# Calculated layer spacing and energy above the bulk of sheets that contain carbon

Each of the 9 sheets that contain carbon in the table was calculated with rev-vdW-DF2 in VASP 6.6.1, and the columns give the resulting layer spacing and energy above the bulk.

```
crystal        form  layer spacing (Å)  energy above the bulk (J/m²)
SiC        4 layers              3.332                         0.474
GeC        4 layers              3.608                         0.325
Si3C5      2 layers              5.921                         0.454
B2SeC      4 layers              5.931                         0.454
Ti2Te2C    3 layers              6.541                         0.375
LiC12      2 layers              6.918                         0.461
VInGeC     4 layers              8.214                         0.486
GePbTeC    2 layers              9.131                         0.529
Si4SnPbC4  2 layers             16.754                         0.513
```

In this table, layer spacing and energy above the bulk tend to rise together. The tendency does not hold for Ti2Te2C and SiC. With 6.541 Å against 3.332 Å, Ti2Te2C leads in layer spacing, while its energy above the bulk of 0.375 J/m² is lower than the 0.474 J/m² of SiC. The layer spacing ranges from 3.332 Å for SiC to 16.754 Å for Si4SnPbC4.